Calculations with GFN1-xTB in tblite 0.8.0 give the volumes per atom of the 15 crystals of space group R-3 listed here. The mean atomic mass requires no calculation beyond the formula, so it is not a computed result.

```json
[
  {"crystal": "NaMo6Se8", "volume per atom (Å³)": 20.23, "mean atomic mass (u)": 82.03},
  {"crystal": "Mo6PbS8", "volume per atom (Å³)": 19.84, "mean atomic mass (u)": 69.29},
  {"crystal": "PdPt3Se8", "volume per atom (Å³)": 19.83, "mean atomic mass (u)": 110.29},
  {"crystal": "TlMo6Se8", "volume per atom (Å³)": 22.98, "mean atomic mass (u)": 94.12},
  {"crystal": "Ge", "volume per atom (Å³)": 22.42, "mean atomic mass (u)": 72.63},
  {"crystal": "AgMo6S8", "volume per atom (Å³)": 19.04, "mean atomic mass (u)": 62.67},
  {"crystal": "LiMo6S8", "volume per atom (Å³)": 18.12, "mean atomic mass (u)": 55.94},
  {"crystal": "LiMo6Se8", "volume per atom (Å³)": 20.52, "mean atomic mass (u)": 80.96},
  {"crystal": "InMo6S8", "volume per atom (Å³)": 17.95, "mean atomic mass (u)": 63.13},
  {"crystal": "Mo6SnS8", "volume per atom (Å³)": 18.74, "mean atomic mass (u)": 63.39},
  {"crystal": "AlGa3O6", "volume per atom (Å³)": 10.34, "mean atomic mass (u)": 33.21},
  {"crystal": "Mo6SbS8", "volume per atom (Å³)": 18.46, "mean atomic mass (u)": 63.60},
  {"crystal": "Ga3InO6", "volume per atom (Å³)": 11.03, "mean atomic mass (u)": 42.00},
  {"crystal": "InMo6Se8", "volume per atom (Å³)": 19.89, "mean atomic mass (u)": 88.15},
  {"crystal": "CaMo6S8", "volume per atom (Å³)": 17.70, "mean atomic mass (u)": 58.15}
]
```

Among these crystals, the volume per atom is largest for TlMo6Se8 and smallest for AlGa3O6, at 22.98 Å³ and 10.34 Å³ respectively. There is a tendency for a higher mean atomic mass to go with a larger volume per atom. The trend does not hold everywhere. Compared with Ge, PdPt3Se8 has a higher mean atomic mass (110.29 u against 72.63 u), but its volume per atom is smaller (19.83 Å³ against 22.42 Å³).